# Comparison of crystals of space group Pmmn that contain gold by band gaps

We calculated the band gaps of 6 crystals of space group Pmmn that contain gold with r2SCAN in VASP and list the results below. Geometries come from a separate, earlier relaxation with PBEsol. The mean atomic mass is independent of the calculations, being determined by the formula.

```
crystal   mean atomic mass (u)  band gap (eV)
InAu2Sb                 157.63            0.0
K3AuGe4                  75.60            0.9
Cs3AuGe4                110.78            1.1
Ag2AuSn                 132.85            0.0
InAu3                   176.43            0.0
Rb3AuGe4                 92.99            1.0
```

In the series K3AuGe4 0.9 eV, Rb3AuGe4 1.0 eV, Cs3AuGe4 1.1 eV, where a single element descends one group of the periodic table, the band gap grows at each step. Crystals with a higher mean atomic mass tend to have a smaller band gap. Compared with K3AuGe4, Cs3AuGe4 has a higher mean atomic mass (110.78 u against 75.60 u) but a larger band gap (1.1 eV against 0.9 eV), contrary to the trend. The 3 crystals that contain germanium have a mean band gap of 1.0 eV, the others one of 0.0 eV.